Table of substitution energy, distance to the site's neighbours and density of states near the Fermi level for phosphorus-doped crystals

Below are calculated substitution energy, distance to the site's neighbours and density of states near the Fermi level for 9 phosphorus-doped crystals. Method: PBEsol, program: Quantum ESPRESSO.

| crystal | crystal structure | defect | substitution energy (eV) | mean distance to neighbours (Å) | DOS within 0.4 eV of the Fermi level (states/eV per atom) |
|---|---|---|---|---|---|
| Ti2C | I4_1/amd | P-doped, cell of 24 atoms | 0.70 | 2.31 | 0.59 |
| IrO2 | Pa-3 | P-doped, cell of 24 atoms | 1.78 | 2.05 | 0.58 |
| Nb4CN2 | I-4m2 | P-doped, cell of 35 atoms | 3.09 | 2.36 | 0.47 |
| VB2 | P6/mmm | P-doped, cell of 24 atoms | 3.37 | 1.86 | 0.45 |
| Nb2CN | Amm2 | P-doped, cell of 24 atoms | 1.51 | 2.41 | 0.40 |
| WMoN2 | P6_3/mmc | P-doped, cell of 32 atoms | 2.13 | 2.30 | 0.40 |
| NbMoCN | P3m1 | P-doped, cell of 36 atoms | 0.27 | 2.35 | 0.31 |
| Zr4C3N | R-3m | P-doped, cell of 32 atoms | 0.39 | 2.45 | 0.22 |
| SiSn7 | P-43m | P-doped, cell of 32 atoms | 0.10 | 2.66 | 0.14 |

The highest density of states near the Fermi level belongs to P-doped Ti2C (0.59 states/eV per atom), the lowest to P-doped SiSn7 (0.14 states/eV per atom). On the whole, distance to the site's neighbours goes down as density of states near the Fermi level goes up: where the density of states near the Fermi level is higher, the distance to the site's neighbours tends to be smaller. P-doped Ti2C and P-doped VB2 go against this. P-doped Ti2C has the higher density of states near the Fermi level of the two (0.59 states/eV per atom against 0.45 states/eV per atom), yet its distance to the site's neighbours is larger: 2.31 Å against 1.86 Å.

The defects are neutral, and their energies refer to atoms exchanged with the pure elements.